# Data set on crystals that contain bismuth, with density and volume per atom

For 9 crystals that contain bismuth, density and volume per atom were calculated with PBE in VASP 6.6.1 and are given in the table.

```
crystal             density (g/cm³)  volume per atom (Å³)
In3Ge2BiSe8 (C222)             5.97                26.437
KTi2BiSe6 (P4/mmm)             5.28                25.713
TaBi2SbO8 (Cmmm)               8.01                14.654
Al4In4Bi7As (Imm2)             6.21                35.173
TiWBi2O8 (C2)                  8.09                13.296
AlFe6BiN2 (Fm-3m)              8.39                11.860
Fe4BiP (P4mm)                  8.90                14.407
NiAuSnBi (P3m1)               11.13                21.760
Y4AlPd4Bi (P4/m)               7.56                22.346
```

In most pairs of crystals, the one with the higher density had the smaller volume per atom. The comparison of NiAuSnBi with TiWBi2O8 ran the other way. With 11.13 g/cm³ against 8.09 g/cm³, NiAuSnBi had the higher density, yet its volume per atom of 21.760 Å³ was larger than the 13.296 Å³ of TiWBi2O8. Although the volume per atom of NiAuSnBi was larger than that of TiWBi2O8, NiAuSnBi was the denser of the two, because its atoms were heavier on average (146 u against 65 u). Since density is the mean atomic mass divided by the volume per atom, this accounts for the difference. In volume per atom, the table spanned 11.860 Å³ (AlFe6BiN2) to 35.173 Å³ (Al4In4Bi7As).

With PBE, volumes tend to come out slightly too large and densities correspondingly slightly too low.